### Table of density, mean nearest-neighbour distance and band gap for crystals that contain boron

Below are the density, mean nearest-neighbour distance and band gap of 9 crystals that contain boron. These were computed, not measured. We used revPBE as run in GPAW. The mean atomic mass was not a result of the calculations. It followed from the formula.

| crystal | density (g/cm³) | mean nearest-neighbour distance (Å) | mean atomic mass (u) | band gap (eV) |
|---|---|---|---|---|
| AlBP2 (P3m1) | 2.52 | 2.11 | 25 | 0.558 |
| Al2BN3 (I-4m2) | 3.23 | 1.78 | 18 | 2.995 |
| ScBO3 (R-3c) | 3.29 | 1.55 | 21 | 4.141 |
| GaBP2 (P3m1) | 3.57 | 2.11 | 36 | 0.403 |
| InBP2 (P3m1) | 4.17 | 2.15 | 47 | 0.000 |
| B2AsN (P3m1) | 4.57 | 1.74 | 28 | 0.000 |
| B2SbAs (P3m1) | 5.55 | 2.15 | 55 | 0.641 |
| InBN2 (P3m1) | 5.87 | 1.72 | 38 | 0.769 |
| HfTiB2 (Pmc2_1) | 8.53 | 2.14 | 62 | 0.000 |

Mean nearest-neighbour distance and mean atomic mass tended to rise together. A larger mean nearest-neighbour distance usually came with a higher mean atomic mass. AlBP2 went against this. Its mean nearest-neighbour distance was larger than that of InBN2 (2.11 Å against 1.72 Å). Yet its mean atomic mass was lower: 25 u against 38 u. Measured band gaps are usually larger than those from revPBE.